# Calculated lattice parameter a and c-axis Drude plasma energy for crystals of the CdI2 type

For 11 crystals of the CdI2 type I computed the lattice parameter a and c-axis Drude plasma energy using PBEsol as implemented in the unnamed code. The values are collected below.

```
crystal  a (Å)  c-axis Drude plasma energy (eV)
Cu2Pt     2.66                            6.295
IrRu2     2.68                            7.952
CuPt2     2.71                            6.359
Li2F      2.86                            1.365
Nb2B      3.16                            3.655
Sc2C      3.29                            1.748
Ta2Si     3.29                            4.007
CuSn2     3.56                            7.554
TiW2      4.44                            5.861
W2Mo      4.45                            7.976
TiNb2     4.58                            5.887
```

TiNb2 has the largest lattice parameter a in the table, 4.58 Å, and Cu2Pt the smallest, 2.66 Å. I see no clear relation between the lattice parameter a and the c-axis Drude plasma energy in this table.